Calculated mean nearest-neighbour distance and density of crystals with the rock-salt structure

The table lists the mean nearest-neighbour distance and density of 12 crystals with the rock-salt structure, calculated with revTPSS in VASP. Mean atomic mass: from the formula, not computed.

| crystal | mean atomic mass (u) | mean nearest-neighbour distance (Å) | density (g/cm³) |
|---|---|---|---|
| BAs | 42.87 | 2.28 | 5.976 |
| YN | 51.46 | 2.45 | 5.828 |
| MgSe | 51.64 | 2.74 | 4.171 |
| NaCl | 29.22 | 2.83 | 2.144 |
| CdSe | 95.69 | 2.84 | 6.949 |
| NaBr | 51.45 | 3.00 | 3.177 |
| SnSb | 120.23 | 3.05 | 7.058 |
| LuBi | 191.97 | 3.08 | 10.911 |
| YSb | 105.33 | 3.08 | 5.976 |
| GdBi | 183.12 | 3.16 | 9.630 |
| NaI | 74.95 | 3.24 | 3.651 |
| BaSe | 108.15 | 3.32 | 4.920 |

Where the mean atomic mass is higher, the mean nearest-neighbour distance is usually larger too. SnSb has a higher mean atomic mass than NaI (120.23 u against 74.95 u). Its mean nearest-neighbour distance is nevertheless smaller: 3.05 Å against 3.24 Å. BAs sits at the bottom in mean nearest-neighbour distance with 2.28 Å. BaSe sits at the top with 3.32 Å. YN (51.46 u) and NaBr (51.45 u) match in mean atomic mass. Their mean nearest-neighbour distance differs: 2.45 Å for YN, 3.00 Å for NaBr.